Calculated values of the density of states near the Fermi level, formation energy and mean nearest-neighbour distance for 10 crystals of four elements are summarized below. The calculations used PBE as implemented in VASP. Only the mean atomic mass is not a computed quantity here, as it is determined by the formula.

```
crystal               DOS within 0.2 eV of the Fermi level (states/eV per atom)  mean atomic mass (u)  formation energy (eV/atom)  mean nearest-neighbour distance (Å)
TiTa2Nb2Ru5 (P4/mmm)                                                       0.92                 110.1                     -0.3593                               2.7032
VAu2CS (P-6m2)                                                             0.79                  97.8                      0.6368                               2.3537
HfTaCN (Pmm2)                                                              0.63                  96.4                     -0.7315                               2.2680
Li2ZnAg4Pb (R-3m)                                                          0.28                  89.7                     -0.1514                               2.7342
TiAlCoW (Pmmm)                                                             1.07                  79.4                     -0.1441                               2.6232
Hf2TiMoN4 (R3m)                                                            0.47                  69.6                     -1.3225                               2.1933
Co3PdSi2Ge2 (Pm)                                                           0.42                  60.6                     -0.3807                               2.3304
Sc2NbPbO6 (R32)                                                            0.53                  48.6                     -2.4865                               2.0221
LaYTi2O6 (P4/mmm)                                                          0.42                  42.0                     -3.0916                               2.1121
TiCoNiSi3 (R3m)                                                            0.47                  41.6                     -0.5179                               2.3408
```

Of all entries, Li2ZnAg4Pb shows the largest mean nearest-neighbour distance and Sc2NbPbO6 the smallest, at 2.7342 Å and 2.0221 Å respectively. Crystals with a larger mean nearest-neighbour distance tend to have a higher formation energy as well, although the trend is not strict. TiTa2Nb2Ru5 runs against this trend. Its mean nearest-neighbour distance is larger than that of VAu2CS (2.7032 Å against 2.3537 Å), yet its formation energy is lower (-0.3593 eV/atom against 0.6368 eV/atom).